Exercise: mean nearest-neighbour distance and Debye temperature for a set of crystals that contain arsenic

The table below lists the mean nearest-neighbour distance and Debye temperature of 11 crystals that contain arsenic, all calculated with PBEsol in Quantum ESPRESSO.

| crystal | structure | mean nearest-neighbour distance (Å) | elastic Debye temperature (K) |
|---|---|---|---|
| In7As6P | R3m | 2.6150 | 243.00 |
| GaInAs2 | I-42d | 2.5025 | 277.62 |
| Ca3AsBr3 | Pm-3m | 2.9281 | 281.47 |
| Ga2BSbAs2 | I-4m2 | 2.3455 | 332.18 |
| Li2ZnCdAs2 | P-4m2 | 2.6051 | 336.84 |
| Al3SbAs2 | Imm2 | 2.4903 | 341.73 |
| SrCaFe4As4 | Cmmm | 2.4628 | 391.61 |
| Ta2AsP | Pc | 2.5368 | 408.63 |
| Al5As3P2 | I-4m2 | 2.4107 | 429.36 |
| B2BiAs | P-4m2 | 2.1695 | 433.59 |
| B3BiAs2 | P3m1 | 2.0971 | 487.84 |

The mean nearest-neighbour distance and the Debye temperature broadly move in opposite directions: the crystals with a larger mean nearest-neighbour distance are, for the most part, those with a lower Debye temperature. This does not hold for every pair. Although the mean nearest-neighbour distance of Ta2AsP (2.5368 Å) is larger than that of Ga2BSbAs2 (2.3455 Å), the Debye temperature of Ta2AsP is higher: 408.63 K against 332.18 K. Splitting the table, the mean Debye temperature is 417.87 K for the 3 crystals that contain boron and 338.78 K for the remaining ones.